Maximum atomic spin moment and maximum gap near the Fermi level were calculated for 10 point defects in crystals that contain germanium with PW91 in SIESTA and are collected below. Structures relaxed beforehand with PBEsol.

```
crystal	crystal structure	defect	max. spin moment of an atom (μB)	max. gap near the Fermi level (eV)
GeSn3O8	Pmmm	Sn vacancy (site 2 of 3), cell of 23 atoms	0.588	0.8
Si2GeSnO8	Cmmm	Bi-doped, cell of 48 atoms	0.185	0.9
Si3Ge3N8	Pm	12.5% O	0.449	1.0
La3CuGeSe7	P6_3	Sb-doped, cell of 24 atoms	0.438	1.0
MgZnGeSnO6	R3	Ag-doped, cell of 40 atoms	0.416	1.1
Ge2SiN4	Cc	Ge vacancy (site 2 of 2), cell of 27 atoms	0.638	1.8
ZnGeO3	R-3	In-doped, cell of 40 atoms	0.091	2.1
SiGe3N4O2	P1	Ge vacancy (site 3 of 3), cell of 29 atoms	0.948	2.3
MgGeO3	R-3	Ge vacancy, cell of 39 atoms	0.606	3.1
Mg2GeSnO6	R3	Mg-on-Ge antisite, cell of 40 atoms	0.194	3.1
```

The largest maximum atomic spin moment belongs to the Ge vacancy in SiGe3N4O2 (0.948 μB) and the smallest to In-doped ZnGeO3 (0.091 μB). The table gives no clear link between maximum gap near the Fermi level and maximum atomic spin moment. Mean maximum atomic spin moment: 0.678 μB for the 3 crystals that contain nitrogen, 0.360 μB for the others.